**Density of states near the Fermi level and distance to the site's neighbours, computed for point defects in crystals that contain sulfur**

The following table gives density of states near the Fermi level and distance to the site's neighbours for 7 point defects in crystals that contain sulfur, as calculated by SIESTA at the vdW-DF-cx level.

| crystal | crystal structure | defect | DOS within 0.4 eV of the Fermi level (states/eV per atom) | mean distance to neighbours (Å) |
|---|---|---|---|---|
| Pt5Se8S2 | P-3m1 | 12.5% Sb | 0.29 | 2.6570 |
| NbWSe2S2 | P3m1 | 25% Cl | 0.20 | 2.5247 |
| GaAgSO | Pmm2 | 25% Cl | 0.14 | 2.6002 |
| NbSn2S6 | P-3m1 | 12.5% In | 0.34 | 2.6068 |
| TaS2 | CdI2 type | 25% Bi | 0.34 | 2.7078 |
| TaMoS4 | P-6m2 | Re-doped, cell of 24 atoms | 0.43 | 2.4110 |
| Nb2CS2 | – | 25% N, sheet | 0.26 | 2.2730 |

There is no evident relation between distance to the site's neighbours and density of states near the Fermi level among these crystals. For GaAgSO with 25% Cl and NbSn2S6 with 12.5% In, distance to the site's neighbours is nearly the same, 2.6002 Å and 2.6068 Å. Density of states near the Fermi level, at 0.14 states/eV per atom and 0.34 states/eV per atom, is clearly different.